We compute the mean nearest-neighbour distance, density and formation energy of 8 crystals that contain boron with PBEsol, using VASP, and collect the results in the table below. We obtain the mean atomic mass from the chemical formula, not from the calculations.

```
crystal            mean nearest-neighbour distance (Å)  mean atomic mass (u)  density (g/cm³)  formation energy (eV/atom)
GaAu2Si2B (P-6m2)                                 2.41                 88.44             9.30                        0.58
InB3P2N2 (Amm2)                                   1.69                 29.65             4.10                        0.08
Y2GaBSb4 (Pm)                                     2.54                 93.17             5.91                       -0.30
FeCoNi2B4 (Pm)                                    1.94                 34.43             7.43                       -0.41
NaAl2Ag3B2S8 (C2)                                 2.12                 42.42             3.81                       -0.61
CaGeBO (P4/nmm)                                   1.84                 34.88             4.17                       -1.11
Sc5B2N7 (C2/m)                                    1.82                 24.60             3.78                       -1.27
Ca3BBr3N2 (R32)                                   2.20                 44.31             3.05                       -1.74
```

A higher formation energy mostly goes with a higher density in this set. InB3P2N2 and FeCoNi2B4 illustrate a departure: the formation energy is 0.08 eV/atom for InB3P2N2 and -0.41 eV/atom for FeCoNi2B4, but the density of InB3P2N2 (4.10 g/cm³) is lower than that of FeCoNi2B4 (7.43 g/cm³).